# Computed values for crystals that contain aluminium: band gaps

The following data cover 8 crystals that contain aluminium. Their band gaps were calculated with HSE06@PBE, using GPAW 26.7.0. Each structure had first been relaxed with PBEsol. Mean atomic masses are taken from the formulae and do not come from the calculations.

```
crystal,structure,band gap (eV),mean atomic mass (u)
AlGa3Sb2As2,Pmm2,0.73,78.7
Al5InAs6,Cm,2.06,58.3
NaLiAl2Se4,C222_1,3.54,50.0
AlInO3,R32,4.23,38.0
Ga3AlN4,Amm2,3.54,36.5
Al4AsP3,P-43m,1.99,34.5
NbAlO4,C2/c,4.74,30.6
GaAl3N4,P-43m,4.68,25.8
```

The values of band gap span the interval between AlGa3Sb2As2, with 0.73 eV, and NbAlO4, with 4.74 eV. The band gaps and mean atomic masses broadly run in opposite directions: crystals with a larger band gap mostly show a lower mean atomic mass.

Compare NaLiAl2Se4 with Al4AsP3: the band gap is 3.54 eV for NaLiAl2Se4 and 1.99 eV for Al4AsP3, so larger for NaLiAl2Se4, whereas the mean atomic mass of NaLiAl2Se4, 50.0 u, is higher than that of Al4AsP3, 34.5 u. Of the crystals listed, 3 contain arsenic. Their mean band gap is 1.59 eV, compared with 4.15 eV for the others.